# Memo on band gap and electron affinity of films with (110) faces

This memo covers 10 films with (110) faces. For each one the table gives the band gap and electron affinity, calculated with PBEsol in VASP.

| crystal | crystal structure | film | band gap (eV) | electron affinity (eV) |
|---|---|---|---|---|
| LiH(110) | rock salt | 14.1 Å | 2.772 | 1.48 |
| BaTe(110) | rock salt | 14.8 Å | 1.252 | 2.72 |
| MgZnO2(110) | P4/mmm | 6.4 Å | 1.166 | 3.36 |
| SiSn(110) | zinc blende | 12.7 Å, H-capped | 0.893 | 3.56 |
| GeSn(110) | zinc blende | 6.5 Å, H-capped | 0.905 | 3.69 |
| Ba2LiReO6(110) | Fm-3m | 11.4 Å | 1.677 | 3.88 |
| Mg3Zn2O5(110) | – | 7 Å, Zn at the surface | 0.941 | 4.79 |
| In2O3(110) | C2/m | 12.7 Å | 0.937 | 5.08 |
| GaP(110) | zinc blende | 5.8 Å | 0.289 | 5.09 |
| BC2N(110) | P222_1 | 10.2 Å | 0.279 | 5.24 |

LiH(110) has the largest band gap in the table, at 2.772 eV, and BC2N(110) the smallest band gap, at 0.279 eV. Electron affinity and band gap broadly move in opposite directions. Most crystals with a larger electron affinity have a smaller band gap. Not every crystal fits. Compared with SiSn(110), Mg3Zn2O5(110) has a larger electron affinity (4.79 eV versus 3.56 eV) but a larger band gap (0.941 eV versus 0.893 eV).